**Crystals of three elements: calculated elastic constant C33, elastic constant C13 and transverse speed of sound**

We have now completed MACE-MPA-0 calculations in MACE 0.3.16 for 9 crystals of three elements, and the table below gives the resulting elastic constant C33, elastic constant C13 and transverse speed of sound for each of them.

| crystal | structure | C33 (GPa) | C13 (GPa) | transverse speed of sound (km/s) |
|---|---|---|---|---|
| Ga2BiAs | P3m1 | 78.6 | 28.1 | 1.7 |
| K2Si2O5 | I4_1/a | 93.9 | 50.0 | 3.3 |
| LaFe2As2 | I4/mmm | 127.8 | 106.4 | 2.4 |
| GeSnS2 | P4/mmm | 148.9 | 27.5 | 2.4 |
| SrPbO2 | P-3m1 | 174.7 | 34.9 | 1.8 |
| InB3P4 | P-4m2 | 174.9 | 88.0 | 3.3 |
| VGaC2 | R3m | 279.0 | 98.5 | 3.5 |
| Zr3MoN4 | P-6m2 | 357.0 | 137.0 | 4.0 |
| HfMoN2 | P-6m2 | 611.1 | 178.2 | 3.3 |

The transverse speed of sound ranges from 1.7 km/s for Ga2BiAs up to 4.0 km/s for Zr3MoN4. As the elastic constant C33 becomes higher, the transverse speed of sound generally becomes higher as well, though a few crystals may depart from this pattern. The comparison between SrPbO2 and K2Si2O5 runs the other way. Although the elastic constant C33 of SrPbO2 is higher, at 174.7 GPa against 93.9 GPa, its transverse speed of sound is lower, at 1.8 km/s against 3.3 km/s.